## Results for crystals of space group P3m1 that contain sulfur: lattice parameter a and effective hole mass

For 11 crystals of space group P3m1 that contain sulfur, the table gives the lattice parameter a and effective hole mass as we calculate them with PBE+D3(BJ), using VASP. The results say nothing about whether all of these crystals can be made. Some of them exist only on paper.

| crystal | a (Å) | hole mass (mₑ) |
|---|---|---|
| ZrHfSn2Se2S6 | 3.6711 | 0.31 |
| Al8Te4Se3S | 3.8797 | 0.35 |
| Al4TeSeS2 | 3.7245 | 0.30 |
| W4Se5S3 | 3.2308 | 0.94 |
| TiSnS4 | 3.5293 | 0.75 |
| WMoTeSeS2 | 3.2666 | 0.87 |
| WMoTe2S2 | 3.3180 | 0.86 |
| ZrHfSe2S2 | 3.6726 | 0.33 |
| Al2Ga5InS8 | 3.6089 | 0.57 |
| WMo3SeS7 | 3.1646 | 0.94 |
| Al3GaTe2SeS | 3.8613 | 0.28 |

The lattice parameter a tends to fall as the effective hole mass rises: where the effective hole mass is larger, the lattice parameter a is mostly smaller. Al8Te4Se3S and ZrHfSn2Se2S6 go against this tendency. The effective hole mass of Al8Te4Se3S is larger (0.35 mₑ against 0.31 mₑ), yet its lattice parameter a is larger (3.8797 Å against 3.6711 Å). For the remaining crystals the mean lattice parameter a is 3.7068 Å, while for the 4 that contain tungsten it is 3.2450 Å.